## Crystals of space group R3m and their density and mean nearest-neighbour distance

Below, 14 crystals of space group R3m are listed together with their density and mean nearest-neighbour distance. All values were obtained from calculations with PET-OMat-S in UPET 0.3.1.

| crystal | density (g/cm³) | mean nearest-neighbour distance (Å) |
|---|---|---|
| Si5GeC4 | 3.4 | 1.948 |
| GaIn3As3P | 5.1 | 2.586 |
| Mg2ZnCdO4 | 5.6 | 2.177 |
| EuCdTeS | 6.3 | 2.924 |
| ScAlP2 | 2.4 | 2.433 |
| VCrSiC | 5.3 | 2.132 |
| K4HgAsP | 2.9 | 2.974 |
| ZnAlAuO4 | 7.2 | 1.971 |
| AlCu3Ag | 7.8 | 2.592 |
| Ga5As2P3 | 4.5 | 2.407 |
| AlCuIN | 5.1 | 2.114 |
| CaAl4As4Se | 3.4 | 2.513 |
| Ga4InP5 | 4.1 | 2.396 |
| CsClO3 | 3.3 | 1.871 |

Within this set, the mean nearest-neighbour distance gives no clear indication of the density. Nearly equal mean nearest-neighbour distance (1.948 Å for Si5GeC4, 1.971 Å for ZnAlAuO4) does not imply similar density here, as the values of 3.4 g/cm³ and 7.2 g/cm³ show.